The 7 point defects in crystals that contain niobium in the table below were calculated with LDA in VASP, and for each we give the substitution energy, distance to the site's neighbours, density of states near the Fermi level and change in volume per atom.

```
crystal	crystal structure	defect	substitution energy (eV)	mean distance to neighbours (Å)	DOS within 0.4 eV of the Fermi level (states/eV per atom)	change in volume (%)
NbAl3	I4/mmm	Zr-doped, cell of 36 atoms	-0.068	2.83	0.19	1.1
Ta3Nb2	C2/m	Pb-doped, cell of 25 atoms	0.406	2.93	1.06	1.2
TaNbC2	R-3m	Cr-doped, cell of 28 atoms	2.044	2.17	0.36	-1.4
NbW2C2N	P3m1	S-doped, cell of 24 atoms	2.213	2.31	0.18	3.4
NbCrAlC	P6_3mc	Cl-doped, cell of 32 atoms	2.251	2.32	0.61	2.7
TaNbCN	R3m	Cl-doped, cell of 28 atoms	2.353	2.53	0.39	3.2
SrNbO3	P4/mbm	P-doped, cell of 30 atoms	6.195	2.26	0.23	4.7
```

Broadly, where the change in volume per atom is larger, the substitution energy is higher too. The trend does not hold for Zr-doped NbAl3 and Cr-doped TaNbC2. Although the change in volume per atom of Zr-doped NbAl3 is larger (1.1 % versus −1.4 %), its substitution energy (−0.068 eV) is lower than that of Cr-doped TaNbC2 (2.044 eV). Each defect is neutral, and its energy is defined for atoms exchanged with the pure elements.